## Computed change in volume per atom and distance to the site's neighbours for point defects in crystals that contain oxygen

The table lists the change in volume per atom and distance to the site's neighbours of 15 point defects in crystals that contain oxygen, calculated with SevenNet-l3i5 in SevenNet.

| crystal | crystal structure | defect | change in volume (%) | mean distance to neighbours (Å) |
|---|---|---|---|---|
| La2O3 | Ia-3 | Sc-doped, cell of 40 atoms | -2.38 | 2.228 |
| AlBiO3 | R3c | Si-doped, cell of 40 atoms | -1.52 | 1.833 |
| Al2O3 | R-3c | Zn-doped, cell of 40 atoms | 1.47 | 2.084 |
| RuO2 | P4_2/mnm | Br-doped, cell of 24 atoms | 3.17 | 2.274 |
| ZnBeO2 | P3m1 | Sb-doped, cell of 48 atoms | 1.45 | 2.163 |
| Ga3InO6 | Cm | N-doped, cell of 30 atoms | 0.77 | 1.995 |
| GeSn3O8 | Cmmm | V-doped, cell of 24 atoms | -2.33 | 1.986 |
| Li2ZrMoO6 | R3 | Co-doped, cell of 40 atoms | 0.86 | 2.048 |
| InCu7O4 | P2/m | F-doped, cell of 24 atoms | 1.92 | 2.620 |
| HfO2 | P2_1/c | P-doped, cell of 24 atoms | 1.93 | 2.456 |
| SrBi2O6 | P-31m | P-doped, cell of 27 atoms | 7.44 | 2.199 |
| ZrHfTi2O8 | Pmm2 | P-doped, cell of 24 atoms | 13.84 | 2.610 |
| LaLuY2O6 | Pm | Sr-doped, cell of 30 atoms | 3.85 | 2.611 |
| CuO | P4_2/mmc | 6.25% Cl, +1% biaxial strain in the (001) plane | 1.86 | 2.195 |
| Mg7ZnO8 | P2/m | 12.5% Cl | 16.97 | 2.663 |

The values of distance to the site's neighbours span from 2.663 Å for Mg7ZnO8 with 12.5% Cl down to 1.833 Å for Si-doped AlBiO3. A larger change in volume per atom mostly goes with a larger distance to the site's neighbours in this table.

Compared with Sc-doped La2O3, Zn-doped Al2O3 goes against the tendency. Its change in volume per atom is larger (1.47 % against -2.38 %), but its distance to the site's neighbours is smaller (2.084 Å against 2.228 Å). Another exception concerns P-doped SrBi2O6 and F-doped InCu7O4. The change in volume per atom of P-doped SrBi2O6 is larger (7.44 % against 1.92 %), but its distance to the site's neighbours is smaller (2.199 Å against 2.620 Å for F-doped InCu7O4).